Computed lattice parameter b, maximum zone-centre phonon frequency without LO shift and lattice parameter a of crystals of space group P2 that contain oxygen

PET-MAD-S 1.6 calculations with UPET were performed for 6 crystals of space group P2 that contain oxygen, and the resulting lattice parameter b, maximum zone-centre phonon frequency without LO shift and lattice parameter a are given in the table.

```
crystal,b (Å),"max. phonon at Γ, no LO shift (cm⁻¹)",a (Å)
Na6WSnO8,6.568,767.09,5.429
ZnCdW2O8,5.821,875.60,4.845
AlAuMo2O8,5.728,815.42,4.676
NaAlMo2O8,5.707,897.95,4.646
GaCuW2O8,5.662,824.16,4.602
AlCuMo2O8,5.590,826.14,4.528
```

The lattice parameters b and the lattice parameters a place the crystals in precisely the same order. With 5.429 Å, the lattice parameter a of Na6WSnO8 is the largest in the set. The smallest lattice parameter a, 4.528 Å, is calculated for AlCuMo2O8.